For 8 films that contain selenium, the electron affinity and ionisation energy were obtained from rev-vdW-DF2 calculations in CP2K 2026.2 and are collected in the following table. The crystal structures had been relaxed beforehand with r2SCAN.

| crystal | crystal structure | film | electron affinity (eV) | ionisation energy (eV) |
|---|---|---|---|---|
| SrSe(110) | rock salt | 13.2 Å | 2.585 | 4.270 |
| ZrSe2(100) | Pca2_1 | 10.0 Å | 3.558 | 4.426 |
| Sn4PbTe4Se(100) | I4/mmm | 4.4 Å | 3.767 | 4.735 |
| CsYHgSe3(110) | Cmcm | 4.1 Å | 3.394 | 4.941 |
| RuPSe(010) | P2_1/c | 11.8 Å | 4.918 | 4.959 |
| Ge3Sn2Te4Se(11-20) | R3m | 6.4 Å | 4.362 | 4.989 |
| AlInTl2Se4(100) | I-42m | 12.0 Å | 5.085 | 5.933 |
| LiInSe2(010) | Pna2_1 | 12.6 Å | 4.378 | 6.162 |

The lowest ionisation energy is obtained for SrSe(110), with 4.270 eV, and the highest for LiInSe2(010), with 6.162 eV. In most cases, the electron affinity is larger where the ionisation energy is higher. This tendency does not hold for CsYHgSe3(110) and ZrSe2(100). Although CsYHgSe3(110) has the higher ionisation energy of the two (4.941 eV against 4.426 eV), its electron affinity, 3.394 eV, is smaller than that of ZrSe2(100), 3.558 eV. The ionisation energy of CsYHgSe3(110) and RuPSe(010) is almost the same (4.941 eV and 4.959 eV), but their electron affinity differs clearly (3.394 eV and 4.918 eV).